### Minimum direct gap, maximum zone-centre phonon frequency without LO shift and density for a set of crystals of four elements

This entry covers 8 crystals of four elements. Their minimum direct gap, maximum zone-centre phonon frequency without LO shift and density were calculated with PBEsol, using VASP.

```
crystal	minimum direct gap (eV)	max. phonon at Γ, no LO shift (cm⁻¹)	density (g/cm³)
La2SnPbO6 (R-3)	2.86	588.54	7.32
Zr2SnPbO6 (P4/mmm)	1.97	758.00	7.09
TaNbCu6Te8 (P-42m)	1.26	263.87	6.91
MgTiIn2N4 (P-6m2)	0.50	581.59	5.63
Mg2ZnHgTe4 (Cm)	0.88	264.52	5.31
ZrHfSe2S2 (C2)	1.95	376.33	4.52
CsNa2CuTe2 (P4mm)	0.50	217.63	3.86
CsRbMgSe2 (P-4m2)	1.65	245.42	3.85
```

A higher density usually goes with a higher maximum zone-centre phonon frequency without LO shift here. This is a tendency, not a strict rule. Compare TaNbCu6Te8 with ZrHfSe2S2. The density of TaNbCu6Te8 is higher, at 6.91 g/cm³ versus 4.52 g/cm³. Its maximum zone-centre phonon frequency without LO shift, at 263.87 cm⁻¹ versus 376.33 cm⁻¹, is lower all the same.